## Memo on minimum direct gaps of crystals that contain arsenic

For 16 crystals that contain arsenic I calculated the minimum direct gaps with PBEsol in GPAW. The results are in the table that follows. All structures used here had already been relaxed with PBE. Mean atomic masses are taken from the formulas, not from the calculations.

| crystal | structure | mean atomic mass (u) | minimum direct gap (eV) |
|---|---|---|---|
| NaLiAs2F12 | R-3m | 25 | 4.62 |
| Al2AsP | P3m1 | 40 | 1.79 |
| CsAsF6 | R-3 | 40 | 4.88 |
| Y2ScAsN4 | Pmm2 | 44 | 0.40 |
| AlGa3AsP3 | Amm2 | 50 | 1.20 |
| Na2Ca2SbAs | P4mm | 54 | 1.06 |
| Cs3As5O9 | P31m | 54 | 3.14 |
| Al5GaAs6 | P31m | 55 | 1.30 |
| Al4GaAs5 | Imm2 | 55 | 1.34 |
| GaAl3As4 | P-43m | 56 | 1.09 |
| Al3SbAs2 | Imm2 | 59 | 1.05 |
| Al5Sb2As3 | Imm2 | 60 | 0.75 |
| Ga2AsP | Cm | 61 | 0.72 |
| Ga4As3P | Amm2 | 67 | 0.44 |
| Al2Ga2SbAs3 | Cm | 67 | 0.50 |
| AlGa5As6 | Cm | 69 | 0.34 |

Sorting the table by minimum direct gap puts most crystals in roughly the reverse order by mean atomic mass, so a larger minimum direct gap usually means a lower mean atomic mass. Not every crystal fits. Compared with Y2ScAsN4, GaAl3As4 has a larger minimum direct gap (1.09 eV versus 0.40 eV) but a higher mean atomic mass (56 u versus 44 u). Averaged over the 8 crystals that contain gallium, the minimum direct gap is 0.87 eV, against 2.21 eV for the rest. No crystal in the table exceeds CsAsF6 in minimum direct gap (4.88 eV), and none falls below AlGa5As6 (0.34 eV).